The mean nearest-neighbour distance and minimum direct gap of crystals of space group C2/m

This table gathers the mean nearest-neighbour distance and minimum direct gap of 7 crystals of space group C2/m, all computed at the optB88-vdW level with SIESTA.

| crystal | mean nearest-neighbour distance (Å) | minimum direct gap (eV) |
|---|---|---|
| BiI | 3.14 | 0.576 |
| MnBiS3 | 2.44 | 0.677 |
| NbCl4 | 2.40 | 0.996 |
| ZrO2 | 2.02 | 4.474 |
| HfO2 | 2.00 | 5.048 |
| HfTi3O8 | 1.98 | 1.880 |
| TiO2 | 1.86 | 2.926 |

Broadly speaking, mean nearest-neighbour distance and minimum direct gap move in opposite directions in this table. The tendency does not hold everywhere. For ZrO2, the mean nearest-neighbour distance is 2.02 Å, above the 1.98 Å of HfTi3O8, but the minimum direct gap of ZrO2, 4.474 eV, is larger than that of HfTi3O8, 1.880 eV.

The spread in mean nearest-neighbour distance is bounded by TiO2, at 1.86 Å, and BiI, at 3.14 Å. Similar mean nearest-neighbour distances of 2.00 Å and 1.98 Å conceal a clear difference in minimum direct gap between HfO2 and HfTi3O8: 5.048 eV compared with 1.880 eV.